### Results for aluminium vacancies in crystals that contain phosphorus (defect formation energy, outward shift of the neighbours and maximum gap near the Fermi level)

I calculated the defect formation energy, outward shift of the neighbours and maximum gap near the Fermi level of 9 aluminium vacancies in crystals that contain phosphorus with PBEsol, using VASP, and the values are collected in the table below.

| crystal | crystal structure | defect | defect formation energy (eV) | mean outward shift of neighbours (Å) | max. gap near the Fermi level (eV) |
|---|---|---|---|---|---|
| Al2AsPO8 | I-4 | Al vacancy, cell of 23 atoms | 13.42 | 0.0 | 2.9 |
| Al2GaP3 | C222 | Al vacancy (site 3 of 3), cell of 23 atoms | 4.75 | 0.0 | 1.2 |
| Al6InAs2P5 | Imm2 | Al vacancy (site 2 of 6), cell of 27 atoms | 4.91 | -0.1 | 1.0 |
| Al4Ga2As3P3 | Pm | Al vacancy (site 2 of 4), cell of 23 atoms | 3.90 | -0.2 | 1.0 |
| AlInAsP | R3m | Al vacancy, −1.5% biaxial strain in the (0001) plane, cell of 27 atoms | 2.46 | -0.6 | 1.0 |
| AlInP2 | R3m | Al vacancy, cell of 27 atoms | 3.68 | -0.7 | 0.8 |
| Al5SbAs3P | Cm | Al vacancy (next to 1 As, 2 P and 1 Sb), cell of 29 atoms | 3.52 | -0.3 | 0.5 |
| Al4Sb3P | P-42m | Al vacancy, −1% biaxial strain in the (001) plane, cell of 31 atoms | 2.50 | -0.3 | 0.4 |
| Al2PN | R3m | Al vacancy (3-fold site), cell of 27 atoms | 2.93 | 0.5 | 0.3 |

The Al vacancy in Al2AsPO8 comes out on top in defect formation energy at 13.42 eV, while the Al vacancy in AlInAsP sits at the bottom with 2.46 eV. There is a loose tendency for crystals with a higher defect formation energy to have a larger maximum gap near the Fermi level too. One case that goes against this is the Al vacancy in Al5SbAs3P and the Al vacancy in AlInAsP: the Al vacancy in Al5SbAs3P has the higher defect formation energy of the two (3.52 eV against 2.46 eV), yet its maximum gap near the Fermi level of 0.5 eV is smaller than the 1.0 eV of the Al vacancy in AlInAsP. I treated the defects as neutral and took the pure elements as the source and sink of exchanged atoms.